**Table of band gaps for crystals that contain gallium**

We ran LDA calculations in ABINIT for 15 crystals that contain gallium and report their band gaps in the following table. We did not relax the structures with the same method: that step was done with PBEsol. The column with the mean atomic mass needs no calculation, since the formula fixes it.

```
crystal          mean atomic mass (u)  band gap (eV)
Al7GaN8 (P3m1)                  23.17           3.58
Al5GaN6 (P31m)                  24.06           3.81
GaAlN2 (P3m1)                   31.18           2.82
Al2GaInO6 (R3)                  33.45           3.06
AlGa2P3 (I-4m2)                 43.23           1.47
Y2GaN3 (P3m1)                   48.26           0.98
GaInN2 (R3m)                    53.14           0.27
GaAlAs2 (I-42d)                 61.64           1.02
ZnGa2Se4 (I-4)                  74.39           1.32
GaAuO2 (R-3m)                   74.67           0.00
Ga3InAs4 (Pmm2)                 77.96           0.00
GaAlSb2 (I-42d)                 85.06           0.57
GaRh (P2_13)                    86.32           0.00
GaAu (P2_13)                   133.35           0.00
GaPt3 (I4/mcm)                 163.74           0.00
```

Averaged over the 7 crystals that contain aluminium, the band gap is 2.33 eV. For the rest it is 0.32 eV. As a rule, the band gap tends to be smaller where the mean atomic mass is higher. Against the tendency, the band gap of ZnGa2Se4 is larger than that of Y2GaN3 (1.32 eV against 0.98 eV), even though ZnGa2Se4 has the higher mean atomic mass (74.39 u against 48.26 u).

The band gaps here come from LDA, which usually gives smaller values than measurement.